The mean nearest-neighbour distance, band gap and formation energy of 16 crystals that contain oxygen are shown below. They were computed with the unnamed plane-wave code at the PBEsol level.

```
crystal,structure,mean nearest-neighbour distance (Å),band gap (eV),formation energy (eV/atom)
Si3CO8,P1,1.5197,5.80,-2.3474
YScV2O8,I-4,1.8145,2.47,-2.9883
Ti3GeN4O2,P1,1.8165,2.25,-1.5289
NbVMn2O7,Cm,1.8322,0.44,-2.1361
CuBiO2,R-3m,1.9431,0.41,-0.8375
MgZnO2,Pmn2_1,1.9457,1.71,-2.0388
TiV3O6,R3,1.9501,0.00,-2.5280
CaZn5O6,P3m1,1.9824,0.83,-1.6553
GdY3Ti4O12,Pm,2.0563,0.00,-3.3083
AlBi3O6,Imm2,2.0649,1.24,-1.5581
MgSnO3,Cmcm,2.0661,1.99,-2.0279
Nd2CoO4,Fmmm,2.0664,0.00,-2.5787
CaRuO3,cubic perovskite,2.0935,0.00,-1.7505
LiAgBi2O6,R3,2.1364,0.00,-0.9141
Sr2HfTaO6,I4/m,2.1404,0.00,-3.1666
Zn3CdO4,Pm-3m,2.2008,0.00,-1.1929
```

The table shows a tendency. The larger the mean nearest-neighbour distance, the smaller the band gap, in most cases. MgSnO3 and CuBiO2 are an exception. MgSnO3 has the larger mean nearest-neighbour distance (2.0661 Å against 1.9431 Å). Yet its band gap is larger, at 1.99 eV against 0.41 eV. Zn3CdO4 has the largest mean nearest-neighbour distance in the table (2.2008 Å). The smallest belongs to Si3CO8 (1.5197 Å).